### Calculated band gap, ionisation energy and electron affinity for films with (001) faces that contain oxygen

The table below gives the band gap, ionisation energy and electron affinity for 6 films with (001) faces that contain oxygen. All numbers come from PBE calculations run in SIESTA 5.4.2. A relaxation with r2SCAN was done first. The calculations here use the resulting structures.

```
crystal      crystal structure    film  band gap (eV)  ionisation energy (eV)  electron affinity (eV)
MoPbO4(001)             I4_1/a   6.0 Å            3.1                   6.876                    3.81
HfTiO4(001)               C2/m  19.6 Å            3.2                   6.527                    3.37
ZrO2(001)               P2_1/c   5.2 Å            3.9                   6.891                    3.03
NaBrO3(001)              P2_13  10.0 Å            4.4                   6.495                    2.09
ZrHfO4(001)            P-42_1m  19.3 Å            3.4                   5.223                    1.79
ZrTiO4(001)               P2_1  10.3 Å            2.7                   4.119                    1.45
```

The ionisation energy and the electron affinity seem to rise together. There may be exceptions to this. One exception can be seen when ZrO2(001) is compared with MoPbO4(001). ZrO2(001) has the higher ionisation energy, 6.891 eV against 6.876 eV. But its electron affinity is smaller, 3.03 eV against 3.81 eV. The mean ionisation energy differs between two groups. It is 5.411 eV for the 3 crystals that contain zirconium. It is 6.633 eV for the others. Of all crystals in the table, ZrO2(001) has the highest ionisation energy, at 6.891 eV. ZrTiO4(001) has the lowest ionisation energy, at 4.119 eV.